The following table gives calculated electron affinity and band gap for 8 films with (100) faces. The calculations used PBE+D3(BJ) and were carried out in VASP 6.6.1. The structures used here were first relaxed with PBEsol. The tabulated values were then calculated on those fixed structures.

| crystal | crystal structure | film | electron affinity (eV) | band gap (eV) |
|---|---|---|---|---|
| AlInO3(100) | C2/m | 18.9 Å | 3.99 | 2.6 |
| GeO2(100) | rutile | 6.6 Å | 6.03 | 2.4 |
| SiO2(100) | P4_12_12 | 10.1 Å | 4.69 | 2.4 |
| ZnCd2SeS2(100) | Imm2 | 4.1 Å | 3.63 | 2.2 |
| Cd3Te2Se(100) | I-4m2 | 9.0 Å | 3.97 | 1.3 |
| AlIn2As3(100) | Imm2 | 8.4 Å | 3.89 | 1.2 |
| SiGe2Sn(100) | Pmn2_1 | 10.3 Å, H-capped | 3.55 | 0.9 |
| Ga3SbAs2(100) | I-4m2 | 8.2 Å | 3.97 | 0.7 |

In most rows, a larger electron affinity is paired with a larger band gap. Treat this as a tendency, not a rule. Ga3SbAs2(100) and ZnCd2SeS2(100) go against this tendency. The electron affinity of Ga3SbAs2(100) (3.97 eV) is larger than that of ZnCd2SeS2(100) (3.63 eV), yet its band gap (0.7 eV) is smaller than the band gap of ZnCd2SeS2(100) (2.2 eV). Although the electron affinity of AlInO3(100) (3.99 eV) almost matches that of Cd3Te2Se(100) (3.97 eV), the band gap does not: 2.6 eV against 1.3 eV.